Band gaps of crystals of space group I4/mmm

VASP was used to calculate band gaps at the HSE06 level for 9 crystals of space group I4/mmm, and the table reports the values obtained. Atomic positions and cell parameters were taken from a preceding PBE relaxation. The mean atomic mass follows from the chemical formula and is therefore not an output of the calculations.

```
crystal	mean atomic mass (u)	band gap (eV)
K3Cd2Cl7	49.2	3.8
K2HgO2	62.2	3.5
Zr2N2O	45.3	2.7
Ti3Bi4O12	61.7	2.7
Li2PdH4	17.8	2.4
Sc2InN3	41.1	1.6
Cs2InCuBr6	92.4	1.5
Cs2InBiBr4Cl2	98.0	1.4
Sr2RuO4	48.6	0.0
```

The largest band gap in the table belongs to K3Cd2Cl7 (3.8 eV), the smallest to Sr2RuO4 (0.0 eV). In this set of crystals, mean atomic mass shows no clear dependence on band gap. The 3 crystals that contain indium have a mean band gap of 1.5 eV. The others have a mean of 2.5 eV.